### Crystals of three elements, with transverse speed of sound, density and elastic constant C33

Listed: transverse speed of sound, density and elastic constant C33 of 7 crystals of three elements, computed with rigid-ion Morse in LAMMPS 22 Jul 2025.

\begin{tabular}{lrrr}
\hline
crystal & transverse speed of sound (km/s) & density (g/cm³) & C33 (GPa) \\
\hline
MgSiO3 (R3c) & 5.0 & 3.75 & 324 \\
Mg4ZnO5 (I4/mmm) & 4.9 & 4.27 & 301 \\
MgTiO3 (R-3) & 4.6 & 3.78 & 268 \\
MgNi2O3 (P-3m1) & 4.4 & 5.64 & 335 \\
GeSn3O8 (R-3) & 4.2 & 7.31 & 444 \\
Mn3Co2O5 (R-3m) & 3.7 & 5.81 & 256 \\
Sr2CaO3 (P-3m1) & 3.2 & 4.62 & 135 \\
\hline
\end{tabular}

A tendency is seen: as the transverse speed of sound rises, the density mostly falls. Compare GeSn3O8 (transverse speed of sound 4.2 km/s, density 7.31 g/cm³) with Sr2CaO3 (transverse speed of sound 3.2 km/s, density 4.62 g/cm³). GeSn3O8 has the higher transverse speed of sound, yet the higher density. Averaged over the 4 crystals that contain magnesium, the density is 4.36 g/cm³. Over the remaining crystals it is 5.91 g/cm³.